**Computed mean nearest-neighbour distance, density of states near the Fermi level and work function for films that contain palladium**

Here are mean nearest-neighbour distance, density of states near the Fermi level and work function of 9 films that contain palladium. Every number comes from a PBE calculation in VASP.

| crystal | crystal structure | film | mean nearest-neighbour distance (Å) | DOS within 0.2 eV of the Fermi level (states/eV per atom) | work function (eV) |
|---|---|---|---|---|---|
| PdPt3(111) | Cu3Au type | 9.1 Å | 2.78 | 2.01 | 5.578 |
| PdPt(100) | C2/m | 13.7 Å | 2.77 | 2.15 | 5.512 |
| Pd4S(100) | P-42_1c | 5.2 Å | 2.29 | 1.10 | 5.068 |
| Cu2Pd5(100) | C2/m | 5.5 Å | 2.62 | 1.44 | 4.853 |
| InAuPdPt(110) | Pmm2 | 4.8 Å | 2.81 | 0.37 | 4.801 |
| PdPtTe2(11-20) | R3m | 8.0 Å | 2.61 | 0.62 | 4.787 |
| GaPd2(010) | Pnma | 4.1 Å | 2.55 | 0.47 | 4.686 |
| NiPdSiGe(100) | Pmn2_1 | 10.1 Å | 2.36 | 0.39 | 4.583 |
| PdPtSn2(010) | – | 8 Å, Pt at the surface | 2.67 | 0.51 | 4.389 |

As a rule, density of states near the Fermi level and work function go up together here: a higher density of states near the Fermi level mostly comes with a larger work function. PdPtSn2(010) and InAuPdPt(110) do not fit the tendency. The density of states near the Fermi level of PdPtSn2(010) is higher (0.51 states/eV per atom against 0.37 states/eV per atom), while its work function is smaller (4.389 eV against 4.801 eV). Of all entries, PdPt(100) has the highest density of states near the Fermi level, at 2.15 states/eV per atom. InAuPdPt(110) has the lowest, at 0.37 states/eV per atom.